**Calculated density of states near the Fermi level, formation energy, density and volume per atom for crystals of space group C2/m that contain sulfur**

For 11 crystals of space group C2/m that contain sulfur, the density of states near the Fermi level, formation energy, density and volume per atom were obtained from PBEsol calculations carried out in VASP, and the results are compiled below.

```
crystal,DOS within 0.2 eV of the Fermi level (states/eV per atom),formation energy (eV/atom),density (g/cm³),volume per atom (Å³)
CaTi2S4,0.6,-1.646,3.22,19.46
Li2VCoS4,0.4,-0.961,3.62,14.44
Sb2S5,0.3,0.062,4.20,22.82
Na4AuBiS4,0.4,-0.655,4.34,23.96
Ti2FeS4,0.5,-1.265,4.53,14.66
ZnCuS2,0.3,-0.316,4.97,16.14
CdCuS2,0.3,-0.282,5.39,18.51
Fe3S4,0.7,-0.573,5.59,12.54
Ti2FeSe2S2,0.6,-1.113,5.68,15.61
Zn4SnSe4S,0.1,-0.442,6.24,19.39
Ag2SnPbS4,0.2,-0.300,6.89,20.18
```

With 0.062 eV/atom, the formation energy of Sb2S5 is the highest in the set. The lowest formation energy, -1.646 eV/atom, is calculated for CaTi2S4. As a general tendency, crystals whose formation energy is higher have a lower density of states near the Fermi level. One counterexample is found in Sb2S5, whose formation energy is higher than that of Zn4SnSe4S (0.062 eV/atom against -0.442 eV/atom) while its density of states near the Fermi level is higher (0.3 states/eV per atom against 0.1 states/eV per atom). A similar exception is presented by Fe3S4 and Ti2FeS4. For Fe3S4, a higher formation energy was calculated (-0.573 eV/atom, compared with -1.265 eV/atom for Ti2FeS4), but the density of states near the Fermi level obtained for Fe3S4 (0.7 states/eV per atom) is higher than that of Ti2FeS4, which amounts to 0.5 states/eV per atom.